I calculated the work function, band gap and surface energy of 9 films with (100) faces that contain arsenic with PBE in GPAW 26.7.0, and the table below lists the results.

```
crystal,crystal structure,film,work function (eV),band gap (eV),surface energy (J/m²)
ZrCuSiAs(100),P4/nmm,7.3 Å,4.5,0.0,1.6
FeMoAs2(100),Pmn2_1,10.0 Å,4.5,0.0,1.4
Fe2As(100),P4/nmm,7.3 Å,4.5,0.0,1.3
Sr2LaTaAs4(100),C2/m,7.1 Å,2.0,0.0,1.1
SrCoNiAs2(100),I-4m2,6.0 Å,3.8,0.0,0.9
SrCoAgAs2(100),P4/nmm,4.4 Å,3.2,0.0,0.7
BaNiCuAs2(100),I-4m2,4.2 Å,4.4,0.0,0.6
BaYAs(100),I4/mmm,4.5 Å,2.5,0.0,0.3
Na4PdPtAs4(100),C2/m,20.4 Å,2.3,0.0,0.2
```

- Crystals with a larger work function mostly have a higher surface energy as well, though not in every case.
- BaNiCuAs2(100) and Sr2LaTaAs4(100) do not fit the trend: work function 4.4 eV against 2.0 eV, yet surface energy 0.6 J/m² against 1.1 J/m², so the surface energy of BaNiCuAs2(100) is lower.
- The surface energy runs from 0.2 J/m² for Na4PdPtAs4(100) up to 1.6 J/m² for ZrCuSiAs(100).